## Table of aluminium vacancies in crystals that contain copper with defect formation energy and density of states near the Fermi level

Here we collect defect formation energy and density of states near the Fermi level of 9 aluminium vacancies in crystals that contain copper, each value calculated with PBE using GPAW.

| crystal | crystal structure | defect | defect formation energy (eV) | DOS within 0.4 eV of the Fermi level (states/eV per atom) |
|---|---|---|---|---|
| AlCu | P-1 | Al vacancy (next to 6 Al and 6 Cu), cell of 29 atoms | 0.963 | 0.24 |
| Al2Cu | CdI2 type | Al vacancy, cell of 26 atoms | 1.039 | 0.31 |
| Sc4Al2CuIr | R-3m | Al vacancy, +0.5% biaxial strain in the (0001) plane, cell of 31 atoms | 1.097 | 0.65 |
| Al3NiCu2 | P2/m | Al vacancy (site 4 of 4), cell of 23 atoms | 1.156 | 0.27 |
| Al2CuRh | P4/mmm | Al vacancy, cell of 31 atoms | 1.647 | 0.34 |
| Al8Cu3Rh | C2 | Al vacancy (site 4 of 4), cell of 35 atoms | 1.670 | 0.38 |
| AlCu3 | P4/mmm | Al vacancy, cell of 31 atoms | 1.716 | 0.32 |
| TaAl6Cu2Mo2 | Cm | Al vacancy (next to 6 Al, 2 Cu, 3 Mo and 1 Ta), cell of 32 atoms | 2.188 | 0.51 |
| Hf2Al3Cu | R-3m | Al vacancy, cell of 23 atoms | 2.589 | 0.80 |

- The density of states near the Fermi level and the defect formation energy tend to rise together here: a higher density of states near the Fermi level usually comes with a higher defect formation energy.
- The Al vacancy in Sc4Al2CuIr and the Al vacancy in AlCu3 do not fit the tendency. With the higher density of states near the Fermi level (0.65 states/eV per atom against 0.32 states/eV per atom), the Al vacancy in Sc4Al2CuIr still has the lower defect formation energy (1.097 eV against 1.716 eV).
- Among these crystals, the Al vacancy in Hf2Al3Cu shows the highest density of states near the Fermi level (0.80 states/eV per atom), while the Al vacancy in AlCu shows the lowest (0.24 states/eV per atom).

The energies listed are for neutral defects, where atoms move to or from the pure elements.